# The density of states near the Fermi level and surface energy of films with (11-20) faces, as calculated

For 6 films with (11-20) faces, the density of states near the Fermi level and surface energy were calculated with r2SCAN+D3(BJ), using the unnamed plane-wave code, and are collected in the following table.

```
crystal        crystal structure   film  DOS within 0.2 eV of the Fermi level (states/eV per atom)  surface energy (J/m²)
Ti6NO2(11-20)              P-31m  5.1 Å                                                        1.2                   3.15
VSi2(11-20)               P6_222  5.3 Å                                                        0.7                   2.78
NbN(11-20)             NiAs type  4.5 Å                                                        0.6                   3.24
Sr2N(11-20)                 R-3m  5.7 Å                                                        0.6                   0.81
TiV2C2(11-20)               R-3m  5.9 Å                                                        0.6                   3.93
HfP(11-20)              P6_3/mmc  9.1 Å                                                        0.5                   2.17
```

The density of states near the Fermi level is highest for Ti6NO2(11-20) (1.2 states/eV per atom) and lowest for HfP(11-20) (0.5 states/eV per atom). No clear relation between the surface energy and the density of states near the Fermi level can be seen in this table.